This section looks at 12 hafnium vacancies. For each of them, the outward shift of the neighbours and defect formation energy were calculated with SevenNet-l3i5, using SevenNet.

```
crystal,crystal structure,defect,mean outward shift of neighbours (Å),defect formation energy (eV)
HfTiO4,P2_1,"Hf vacancy, cell of 23 atoms",0.3,14.6
ZrHf2TiO8,Pm,"Hf vacancy (site 1 of 2), cell of 23 atoms",0.2,15.7
Hf3GeO8,P-43m,"Hf vacancy, cell of 23 atoms",0.2,16.9
HfSiO4,Cmmm,"Hf vacancy, cell of 23 atoms",0.2,12.7
Hf2TiNbO8,C2/m,"Hf vacancy, cell of 35 atoms",0.2,7.2
Hf5N5O2,C2/m,"Hf vacancy (next to 5 N and 1 O), cell of 35 atoms",0.2,4.9
ZrHf5N6,P-3m1,"Hf vacancy (site 1 of 3), cell of 35 atoms",0.1,2.2
Hf4CN3,Cmmm,"Hf vacancy (next to 2 C and 4 N), cell of 31 atoms",0.1,3.4
Hf4Al2CN,P-3m1,"Hf vacancy (next to 3 N), cell of 31 atoms",0.1,3.1
HfFe2,cubic Laves,"Hf vacancy, cell of 23 atoms",0.0,1.6
HfMo2,cubic Laves,"Hf vacancy, cell of 23 atoms",0.0,3.7
HfTiSi4,F222,"Hf vacancy, cell of 35 atoms",-0.1,3.2
```

- The defect formation energy and the outward shift of the neighbours seem to follow each other: in most cases, a crystal with a higher defect formation energy also has a larger outward shift of the neighbours.
- The Hf vacancy in HfMo2 and the Hf vacancy in ZrHf5N6 go against this tendency. The Hf vacancy in HfMo2 has the higher defect formation energy of the two (3.7 eV against 2.2 eV), but its outward shift of the neighbours (0.0 Å) is smaller than that of the Hf vacancy in ZrHf5N6 (0.1 Å).
- Likewise, the Hf vacancy in Hf3GeO8 does not follow the pattern when it is compared with the Hf vacancy in HfTiO4. With 16.9 eV for the Hf vacancy in Hf3GeO8 and 14.6 eV for the Hf vacancy in HfTiO4, the Hf vacancy in Hf3GeO8 has the higher defect formation energy, but its outward shift of the neighbours is smaller (0.2 Å against 0.3 Å).
- Among these crystals, the defect formation energy is highest for the Hf vacancy in Hf3GeO8 (16.9 eV) and lowest for the Hf vacancy in HfFe2 (1.6 eV).
- If the table is split, the 6 crystals that contain oxygen give a mean defect formation energy of 12.0 eV, and the remaining crystals give 2.9 eV.

Here the defects carry no charge, and the energies assume that atoms are exchanged with the pure elements.